The table below lists the band gaps of 8 crystals that contain bromine, calculated with PBE in Elk 10.4.9. The crystal structures used in these calculations had previously been relaxed with PBEsol. The column for mean atomic mass is derived from the chemical formulae rather than from the calculations.

```
crystal,structure,band gap (eV),mean atomic mass (u)
K2BrCl,R-3m,4.70,48
CsK3Br4,Pm-3m,4.14,71
CsBrF,I4/mmm,2.65,77
Cs3BrCl2,Immm,4.62,92
Cd2AsBr,P3m1,0.00,95
KTlBr2,P-3m1,3.20,101
In3IBr2,P-6m2,0.83,105
Tl3IBr2,P-6m2,1.73,150
```

In the majority of cases, the crystals of larger band gap are those of lower mean atomic mass. An exception is Tl3IBr2. Its band gap (1.73 eV) is larger than that of Cd2AsBr (0.00 eV), yet its mean atomic mass, 150 u, is higher than the 95 u of Cd2AsBr. The band gap ranges from 0.00 eV for Cd2AsBr to 4.70 eV for K2BrCl. Although K2BrCl and Cs3BrCl2 are close in band gap, at 4.70 eV and 4.62 eV, their mean atomic mass differs markedly, being 48 u and 92 u respectively. Averaged over the 3 crystals that contain potassium, the band gap is 4.01 eV. The remaining crystals average 1.97 eV.